Density and mean nearest-neighbour distance for a set of crystals of space group Cm that contain oxygen

Below are the density and mean nearest-neighbour distance of 9 crystals of space group Cm that contain oxygen, all calculated in the unnamed plane-wave code at the r2SCAN+D3(BJ) level.

| crystal | density (g/cm³) | mean nearest-neighbour distance (Å) |
|---|---|---|
| Ca3NbVO8 | 3.66 | 1.89 |
| BaSrTi2O6 | 5.62 | 2.07 |
| AlGaO3 | 4.88 | 1.82 |
| AlGa2InO6 | 5.73 | 1.87 |
| NaTi2HO5 | 3.31 | 1.70 |
| NaHf2HO5 | 6.79 | 1.80 |
| NbO2 | 5.63 | 2.01 |
| NaZr2HO5 | 4.15 | 1.81 |
| Ba2Sr2CaO5 | 5.28 | 2.49 |

At the extremes of mean nearest-neighbour distance stand Ba2Sr2CaO5 with 2.49 Å and NaTi2HO5 with 1.70 Å. The mean nearest-neighbour distance does not follow the density in any clear way here. For NaTi2HO5 1.70 Å, NaZr2HO5 1.81 Å, NaHf2HO5 1.80 Å, where only one element changes down its group, the mean nearest-neighbour distance follows no single direction.

Calculations of this kind leave open whether all these crystals can be made. Some are known only on paper.